Films with (110) faces: calculated mean nearest-neighbour distance and surface energy

Listed below are the mean nearest-neighbour distance and surface energy of 11 films with (110) faces. All values were calculated at the MACE-MPA-0+D3(BJ) level, with MACE used throughout.

| crystal | crystal structure | film | mean nearest-neighbour distance (Å) | surface energy (J/m²) |
|---|---|---|---|---|
| NbN(110) | I4_1md | 13.4 Å | 2.183 | 3.33 |
| NbAlFe2(110) | Heusler | 6.3 Å | 2.492 | 2.70 |
| NbP(110) | I4_1md | 7.0 Å | 2.440 | 2.67 |
| NbFeSb(110) | half-Heusler | 12.6 Å | 2.495 | 2.31 |
| SiGeO4(110) | I4_1md | 4.3 Å | 1.750 | 1.26 |
| Na2S(110) | antifluorite | 20.3 Å | 2.781 | 0.64 |
| TiO2(110) | rutile | 6.4 Å | 1.859 | 0.62 |
| HfSiO4(110) | F-43m | 5.8 Å | 1.695 | 0.49 |
| ZnSe2(110) | Pa-3 | 4.4 Å | 2.433 | 0.48 |
| CdSe(110) | zinc blende | 4.4 Å | 2.604 | 0.39 |
| HgS(110) | zinc blende | 4.2 Å | 2.490 | 0.30 |

Among the crystals listed, the surface energy is highest for NbN(110), at 3.33 J/m², and lowest for HgS(110), at 0.30 J/m². No clear relation between the mean nearest-neighbour distance and the surface energy is apparent in this table.

For NbAlFe2(110) and HgS(110), the mean nearest-neighbour distance is nearly identical (2.492 Å and 2.490 Å), but the surface energy differs markedly (2.70 J/m² and 0.30 J/m²). The mean surface energy is 2.75 J/m² for the 4 crystals that contain niobium and 0.60 J/m² for those that do not.